For 7 chlorine-doped crystals that contain oxygen I computed the change in volume per atom, maximum gap near the Fermi level and distance to the site's neighbours using PBE as implemented in the unnamed plane-wave code. The values are collected below.

| crystal | crystal structure | defect | change in volume (%) | max. gap near the Fermi level (eV) | mean distance to neighbours (Å) |
|---|---|---|---|---|---|
| YTaO4 | P2/c | Cl-doped, cell of 24 atoms | 9.6 | 3.5 | 2.5692 |
| LuScSi2O7 | C2 | Cl-doped, cell of 33 atoms | 5.2 | 4.5 | 2.1196 |
| Mg4ZnO5 | R-3m | Cl-doped, cell of 40 atoms | 5.0 | 2.6 | 2.4122 |
| TaNO | P2_1/c | Cl-doped, cell of 24 atoms | 4.1 | 1.6 | 2.3762 |
| Nb2O5 | Pbam | Cl-doped, cell of 28 atoms | 3.7 | 2.5 | 2.3282 |
| MgZn3O4 | I222 | Cl-doped, −1.5% biaxial strain in the (100) plane, cell of 32 atoms | 3.5 | 1.2 | 2.3967 |
| LaPO4 | I4_1/amd | Cl-doped, cell of 36 atoms | 3.5 | 2.1 | 2.5356 |

The maximum gap near the Fermi level ranges from 1.2 eV for Cl-doped MgZn3O4 to 4.5 eV for Cl-doped LuScSi2O7. As a rule, a larger maximum gap near the Fermi level goes with a larger change in volume per atom in this table. Cl-doped LuScSi2O7 does not fit this: its maximum gap near the Fermi level is larger than that of Cl-doped YTaO4 (4.5 eV against 3.5 eV), yet its change in volume per atom is smaller (5.2 % against 9.6 %).